The table holds calculated bulk modulus, minimum optical phonon frequency, elastic constant C13 and elastic constant C44 of 11 crystals that contain aluminium. Method: SevenNet-l3i5. Program: SevenNet.

| crystal | bulk modulus (GPa) | min. optical phonon at Γ (cm⁻¹) | C13 (GPa) | C44 (GPa) |
|---|---|---|---|---|
| Al2InSb3 (P3m1) | 42 | 31.95 | 28.3 | 13.0 |
| AlB6Sb7 (R3) | 75 | 93.74 | 38.0 | 43.0 |
| Al5Co (I4/mcm) | 95 | 104.39 | 61.0 | 33.7 |
| Al8NiCuW2 (P4/mmm) | 114 | 64.94 | 79.2 | 58.9 |
| TiNbAl5Co (P4/mmm) | 124 | −33.19 | 86.7 | 42.8 |
| Y2AlGaO6 (P-6m2) | 166 | 104.57 | 141.8 | 110.3 |
| AlGaTeO6 (P-42_1m) | 183 | 125.66 | 126.7 | 111.7 |
| TiNbAl2Co8 (P3m1) | 186 | 61.69 | 128.6 | 35.4 |
| Al2CdGeO6 (R3) | 188 | 114.78 | 96.3 | 74.2 |
| Sc2AlN3 (P-3m1) | 204 | 142.35 | 92.9 | 104.1 |
| AlCo6Mo (P-6m2) | 211 | 65.16 | 131.9 | 69.7 |

Y2AlGaO6 has the highest elastic constant C13 in the table, 141.8 GPa. The lowest elastic constant C13 belongs to Al2InSb3, with 28.3 GPa. A higher bulk modulus mostly goes with a higher elastic constant C13. Sc2AlN3 does not follow this. Its bulk modulus is higher than that of Y2AlGaO6, 204 GPa against 166 GPa. Yet its elastic constant C13 is lower: 92.9 GPa against 141.8 GPa. Note on the table: a negative phonon frequency denotes an imaginary frequency. Such a mode indicates that this form of the structure is not stable.